The table below lists the effective hole mass and minimum direct gap of 11 crystals of space group R3m, calculated with LDA in GPAW 26.7.0. Structure relaxation had been done in advance, with PBE+D3(BJ). Unlike the other columns, the mean atomic mass followed directly from the formula.

| crystal | hole mass (mₑ) | mean atomic mass (u) | minimum direct gap (eV) |
|---|---|---|---|
| LiYNCl | 1.742 | 36.33 | 3.37 |
| LuCuH2F2 | 0.792 | 46.42 | 1.76 |
| LuAgH2F2 | 0.498 | 53.81 | 2.48 |
| GaInS2 | 0.251 | 62.17 | 0.72 |
| Zn2PI | 0.208 | 72.16 | 0.67 |
| CdSnS2 | 0.402 | 73.81 | 0.66 |
| MoSe2 | 0.888 | 84.63 | 1.52 |
| SnPbP2 | 0.383 | 96.96 | 0.56 |
| WSeS | 0.709 | 98.29 | 1.80 |
| MoTeSe | 1.074 | 100.84 | 1.28 |
| BiAsTeSe2 | 0.164 | 113.89 | 0.35 |

The largest effective hole mass in the table was found for LiYNCl, at 1.742 mₑ. The smallest effective hole mass was that of BiAsTeSe2, at 0.164 mₑ. Crystals with a larger minimum direct gap mostly had a larger effective hole mass as well, though not in every case. LuAgH2F2 and MoTeSe went against the tendency. The minimum direct gap was larger for LuAgH2F2 (2.48 eV) than for MoTeSe (1.28 eV), while the effective hole mass of LuAgH2F2 (0.498 mₑ) was smaller than that of MoTeSe (1.074 mₑ).